Calculated Debye temperature and effective hole mass for crystals that contain phosphorus

This table records the calculated Debye temperature and effective hole mass for 15 crystals that contain phosphorus. All calculations were done with PBEsol in the unnamed plane-wave code.

```
crystal	elastic Debye temperature (K)	hole mass (mₑ)
B4SbAsP2 (Cm)	715.1	0.26
Mg2GeSnAs2P2 (C2)	295.7	0.22
Al2In3P5 (I-4m2)	354.7	0.23
Ba3Na3Bi2P (P-6)	198.3	0.19
Al4SbAsP2 (Cm)	399.9	0.26
Sr3P2O8 (R-3m)	457.7	2.02
Mg2Ge2AsP3 (C2)	346.3	0.24
Cd2SiSnP4 (I-4)	323.3	0.29
Al5InSbAs4P (Cm)	338.3	0.24
Al3In3Sb2As3P (P31m)	274.0	0.13
Ga5As2P3 (Imm2)	387.6	0.16
MgSiP2 (I-42d)	451.7	0.34
Mg2SiGeP4 (I-4)	409.7	0.33
Al3In3SbAs3P2 (P31m)	297.0	0.16
BaSrCd4P4 (C2/m)	290.7	0.16
```

Crystals with a larger effective hole mass mostly had a higher Debye temperature as well. Cd2SiSnP4 did not follow this tendency. Its effective hole mass was larger than that of Ga5As2P3 (0.29 mₑ against 0.16 mₑ), yet its Debye temperature was lower, at 323.3 K against 387.6 K. Of the crystals in the table, Sr3P2O8 had the largest effective hole mass, at 2.02 mₑ, and Al3In3Sb2As3P the smallest effective hole mass, at 0.13 mₑ.